Lattice parameter a and elastic constant C33 of crystals of space group I-4 that contain sulfur from calculation

We calculated the lattice parameter a and elastic constant C33 of 9 crystals of space group I-4 that contain sulfur with PBE as implemented in the unnamed plane-wave code, and the table that follows reports the values obtained.

\begin{tabular}{lrr}
\hline
crystal & a (Å) & C33 (GPa) \\
\hline
ZrZnCu2S4 & 5.43 & 93.06 \\
LiIn2CuS4 & 5.64 & 69.29 \\
Ga2HgS4 & 5.65 & 55.06 \\
Li2CdSiS4 & 5.65 & 57.02 \\
AlGaAg2S4 & 5.76 & 75.95 \\
ZnHgSiS4 & 5.77 & 56.40 \\
InPS4 & 5.86 & 28.26 \\
ScPS4 & 6.07 & 11.04 \\
AuPS4 & 6.57 & 24.07 \\
\hline
\end{tabular}

The elastic constant C33 of ZrZnCu2S4, 93.06 GPa, is the highest in the set, whereas that of ScPS4, 11.04 GPa, is the lowest. Crystals with a higher elastic constant C33 tend to have a smaller lattice parameter a, although the trend is not strict. An exception to the trend appears when AlGaAg2S4 is compared with Ga2HgS4. The elastic constant C33 of AlGaAg2S4, 75.95 GPa, is higher than that of Ga2HgS4, 55.06 GPa, and still its lattice parameter a is larger, 5.76 Å against 5.65 Å. For the 3 crystals that contain phosphorus, the mean elastic constant C33 is 21.12 GPa, and for all other crystals in the table it is 67.80 GPa. It should be kept in mind that such calculations cannot tell whether each of these crystals can be made, and several are known only on paper.